## Worked example: gap between filled and empty levels and maximum atomic spin moment of cadmium-doped crystals that contain oxygen

For this exercise, 6 cadmium-doped crystals that contain oxygen were calculated with PBEsol in SIESTA 5.4.2, and the table gives their gap between filled and empty levels and maximum atomic spin moment. The atomic positions and cell shapes come from an earlier relaxation with r2SCAN.

| crystal | crystal structure | defect | gap between filled and empty levels (eV) | max. spin moment of an atom (μB) |
|---|---|---|---|---|
| ZrO2 | P4_2/nmc | Cd-doped, cell of 48 atoms | 0.00 | 0.191 |
| In2Si2O7 | Fd-3m | Cd-doped, cell of 44 atoms | 0.00 | 0.102 |
| ScInSi2O7 | C2 | Cd-doped, cell of 44 atoms | 0.00 | 0.143 |
| Sr3AlO4F | I4/mcm | Cd-doped, cell of 36 atoms | 0.05 | 0.203 |
| SiO2 | P3_221 | Cd-doped, cell of 54 atoms | 0.12 | 0.405 |
| CaTaAlO5 | C2/c | Cd-doped, cell of 32 atoms | 0.13 | 0.237 |

If we order the crystals by gap between filled and empty levels, the maximum atomic spin moment mostly increases along the list as well. A case that runs against it is Cd-doped CaTaAlO5, whose gap between filled and empty levels of 0.13 eV exceeds the 0.12 eV of Cd-doped SiO2, while its maximum atomic spin moment of 0.237 μB is smaller than the value for Cd-doped SiO2, 0.405 μB.